Values of minimum optical phonon frequency, lattice parameter a and density of states near the Fermi level across crystals with the cubic Laves structure that contain gold

The table below holds the minimum optical phonon frequency, lattice parameter a and density of states near the Fermi level of 6 crystals with the cubic Laves structure that contain gold, obtained from PBEsol calculations performed in VASP 6.6.1.

```
crystal  min. optical phonon at Γ (cm⁻¹)   a (Å)  DOS within 0.2 eV of the Fermi level (states/eV per atom)
NaAu2                              59.82  7.7974                                                        0.2
Cu2Au                              56.71  6.8216                                                        0.3
Au2Bi                              19.05  7.9406                                                        0.2
MgAu2                             −34.77  7.6761                                                        0.4
ScAu2                             −53.11  7.6811                                                        1.4
ZnAu2                             −60.64  7.6043                                                        0.4
```

- In most cases, the minimum optical phonon frequency is lower where the density of states near the Fermi level is higher.
- Compared with Au2Bi, Cu2Au has a higher density of states near the Fermi level, 0.3 states/eV per atom against 0.2 states/eV per atom, and nevertheless a higher minimum optical phonon frequency, 56.71 cm⁻¹ against 19.05 cm⁻¹.
- NaAu2 has the highest minimum optical phonon frequency in the table at 59.82 cm⁻¹, while ZnAu2 has the lowest at −60.64 cm⁻¹.

Imaginary phonon frequencies are listed as negative values. Their presence means the structure is not stable in this form.